Crystals that contain silver, density, mean nearest-neighbour distance, effective electron mass and effective hole mass from calculation

For 8 crystals that contain silver, the density, mean nearest-neighbour distance, effective electron mass and effective hole mass given below were calculated with PW91 using SIESTA 5.4.2. Whether each of these crystals can be made is not shown by such calculations. Some of them exist only on paper.

| crystal | structure | density (g/cm³) | mean nearest-neighbour distance (Å) | electron mass (mₑ) | hole mass (mₑ) |
|---|---|---|---|---|---|
| Li4AgCl5 | Immm | 2.842 | 2.571 | 0.6 | 1.492 |
| KAgCl2 | P-3m1 | 3.415 | 2.918 | 0.4 | 1.587 |
| RbAgCl2 | P-3m1 | 3.876 | 2.961 | 0.4 | 1.610 |
| KAgBr2 | P-3m1 | 4.171 | 3.053 | 0.3 | 1.157 |
| AlAgTe2 | I-42d | 5.094 | 2.708 | 0.1 | 0.262 |
| AlGaAg2Te4 | I-4 | 5.340 | 2.711 | 0.1 | 0.165 |
| TaNbAg2O6 | R3 | 7.775 | 2.048 | 0.7 | 1.844 |
| InAgPt3O8 | R3m | 8.982 | 2.077 | 0.5 | 2.781 |

Among these crystals the effective hole mass is largest for InAgPt3O8 (2.781 mₑ) and smallest for AlGaAg2Te4 (0.165 mₑ). A larger effective electron mass tends to go with a larger effective hole mass. Li4AgCl5 departs from this: its effective electron mass is larger than that of RbAgCl2 (0.6 mₑ against 0.4 mₑ), yet its effective hole mass is smaller (1.492 mₑ against 1.610 mₑ).